Calculated density, density of states near the Fermi level and mean nearest-neighbour distance are tabulated for 12 crystals of three elements. Calculations were done with PBE in CP2K.

```
crystal	density (g/cm³)	DOS within 0.2 eV of the Fermi level (states/eV per atom)	mean nearest-neighbour distance (Å)
Ti3MoSi4 (Pm)	4.96	0.6	2.4764
LaScGe (I4/mmm)	5.39	1.3	3.0368
Zr3NiSi4 (Pm)	5.47	0.5	2.4802
ZrVSi (P4/nmm)	5.71	0.5	2.6225
Zr2HfC3 (P-3m1)	8.61	0.1	2.3318
CdRh2Ge3 (Fmm2)	8.61	0.5	2.6560
MnPtP (half-Heusler)	9.23	0.3	2.5414
ReWP4 (Cm)	9.32	0.3	2.2767
ZrTaC2 (R-3m)	10.22	0.3	2.2682
TaNb2N3 (Cm)	10.38	0.1	2.2214
HfTaN2 (P4/mmm)	14.57	0.4	2.2259
Ta2CN (P4/mmm)	14.88	0.4	2.2115
```

The highest density is found for Ta2CN (14.88 g/cm³), the lowest for Ti3MoSi4 (4.96 g/cm³). A tendency is seen: as the density rises, the mean nearest-neighbour distance mostly falls. The trend is not followed by CdRh2Ge3 and Ti3MoSi4. The density of CdRh2Ge3 is higher (8.61 g/cm³, against 4.96 g/cm³ for Ti3MoSi4), while the mean nearest-neighbour distance of CdRh2Ge3, at 2.6560 Å, is larger than the 2.4764 Å of Ti3MoSi4. A mean density of 13.28 g/cm³ is found for the 3 crystals that contain nitrogen, against 7.50 g/cm³ for the rest.